The table lists the density of states near the Fermi level and change in volume per atom of 13 point defects in crystals that contain boron, which we calculate with PBE in the unnamed code.

\begin{tabular}{lrrrr}
\hline
crystal & crystal structure & defect & DOS within 0.4 eV of the Fermi level (states/eV per atom) & change in volume (\%) \\
\hline
YScCo4B4 & P4/mmm & Zr-doped, cell of 40 atoms & 0.47 & -1.91 \\
ReB2 & P6\_3/mmc & Fe-doped, cell of 24 atoms & 0.23 & -1.73 \\
W2B & I4/mcm & 25\% Re, −2\% biaxial strain in the (001) plane & 0.56 & -1.22 \\
ZrB2 & P6/mmm & C-doped, cell of 24 atoms & 0.14 & -0.98 \\
Mo3B & Cmcm & C-doped, cell of 24 atoms & 0.66 & -0.54 \\
TaZnB4 & Pmmm & 12.5\% C & 0.21 & -0.45 \\
Mo3B2 & P4/mbm & C-doped, cell of 30 atoms & 0.54 & -0.41 \\
Zr2CrB2 & P4/mbm & Hf-doped, cell of 30 atoms & 0.69 & -0.28 \\
FeB & Pnma & 12.5\% Co & 0.77 & -0.27 \\
GaInBAs3 & P3m1 & Sn-doped, cell of 24 atoms & 0.12 & 1.01 \\
Re7B3 & P6\_3mc & 8.33\% S & 0.56 & 1.30 \\
HfB2 & P6/mmm & La-doped, cell of 54 atoms & 0.07 & 2.41 \\
V5SiB2 & I4/mcm & Hf-doped, cell of 32 atoms & 0.50 & 2.44 \\
\hline
\end{tabular}

FeB with 12.5% Co has the highest density of states near the Fermi level in the table, 0.77 states/eV per atom, and La-doped HfB2 has the lowest density of states near the Fermi level, 0.07 states/eV per atom. The change in volume per atom does not follow the density of states near the Fermi level in any clear way in this set.